Listed below are 8 crystals of space group P4_2/mnm together with their volume per atom and density, as calculated with SevenNet-l3i5 using SevenNet. The mean atomic mass requires no calculation, since it is determined by the formula alone.

| crystal | volume per atom (Å³) | mean atomic mass (u) | density (g/cm³) |
|---|---|---|---|
| Ta | 18.7 | 180.9 | 16.1 |
| ZnSe | 24.9 | 72.2 | 4.8 |
| TaO2 | 12.0 | 71.0 | 9.8 |
| HfO2 | 12.7 | 70.2 | 9.2 |
| CoSb2O6 | 11.7 | 44.3 | 6.3 |
| MoO2 | 12.2 | 42.6 | 5.8 |
| MnF2 | 13.8 | 31.0 | 3.7 |
| SiO2 | 8.0 | 20.0 | 4.1 |

The mean atomic mass and the density tend to rise together: where the mean atomic mass is higher, the density is mostly higher too. One counterexample is ZnSe, whose mean atomic mass of 72.2 u is higher than that of HfO2 (70.2 u). Its density of 4.8 g/cm³ is nevertheless lower than the 9.2 g/cm³ found for HfO2. Although its atoms are heavier, ZnSe is the less dense of the two, because they take up more room: 24.9 Å³ per atom against 12.7 Å³ for HfO2. The density ranges from 3.7 g/cm³ for MnF2 to 16.1 g/cm³ for Ta. ZnSe and TaO2 differ little in mean atomic mass (72.2 u and 71.0 u) but markedly in density (4.8 g/cm³ and 9.8 g/cm³).